The values of lattice parameter c and heat capacity at 300 K shown here for 11 crystals of space group I-4m2 that contain nitrogen come from PBEsol calculations carried out in VASP. The mean atomic mass is not a calculated result. It follows directly from the chemical formula.

```json
[
  {"crystal": "Al2InAs2N", "c (Å)": 15.4168, "isobaric heat capacity at 300 K (J/(K·mol of atoms))": 21.87, "mean atomic mass (u)": 55.44},
  {"crystal": "Ga3AsN2", "c (Å)": 14.5642, "isobaric heat capacity at 300 K (J/(K·mol of atoms))": 20.66, "mean atomic mass (u)": 52.02},
  {"crystal": "Al2GaN3", "c (Å)": 13.2139, "isobaric heat capacity at 300 K (J/(K·mol of atoms))": 16.14, "mean atomic mass (u)": 27.62},
  {"crystal": "B3AsN2", "c (Å)": 12.1419, "isobaric heat capacity at 300 K (J/(K·mol of atoms))": 12.87, "mean atomic mass (u)": 22.56},
  {"crystal": "In3As2N", "c (Å)": 16.9581, "isobaric heat capacity at 300 K (J/(K·mol of atoms))": 23.02, "mean atomic mass (u)": 84.72},
  {"crystal": "ScAl2N3", "c (Å)": 13.6752, "isobaric heat capacity at 300 K (J/(K·mol of atoms))": 16.69, "mean atomic mass (u)": 23.49},
  {"crystal": "Al3As2N", "c (Å)": 15.1708, "isobaric heat capacity at 300 K (J/(K·mol of atoms))": 20.96, "mean atomic mass (u)": 40.80},
  {"crystal": "AlGa2N3", "c (Å)": 13.3366, "isobaric heat capacity at 300 K (J/(K·mol of atoms))": 16.97, "mean atomic mass (u)": 34.74},
  {"crystal": "AlGa2P2N", "c (Å)": 15.3428, "isobaric heat capacity at 300 K (J/(K·mol of atoms))": 20.73, "mean atomic mass (u)": 40.40},
  {"crystal": "In3P2N", "c (Å)": 16.5522, "isobaric heat capacity at 300 K (J/(K·mol of atoms))": 22.04, "mean atomic mass (u)": 70.07},
  {"crystal": "Al2InN3", "c (Å)": 13.7439, "isobaric heat capacity at 300 K (J/(K·mol of atoms))": 16.92, "mean atomic mass (u)": 35.13}
]
```

There is a general tendency here: where the heat capacity at 300 K is higher, the lattice parameter c is usually larger as well. This does not hold for Al3As2N and AlGa2P2N. The heat capacity at 300 K of Al3As2N is higher (20.96 J/(K·mol of atoms) against 20.73 J/(K·mol of atoms)), but its lattice parameter c of 15.1708 Å is smaller than the 15.3428 Å of AlGa2P2N. The heat capacity at 300 K is highest for In3As2N and lowest for B3AsN2, at 23.02 J/(K·mol of atoms) and 12.87 J/(K·mol of atoms) respectively. Taking only the 4 crystals that contain indium, the mean heat capacity at 300 K is 20.96 J/(K·mol of atoms). For the others it is 17.86 J/(K·mol of atoms).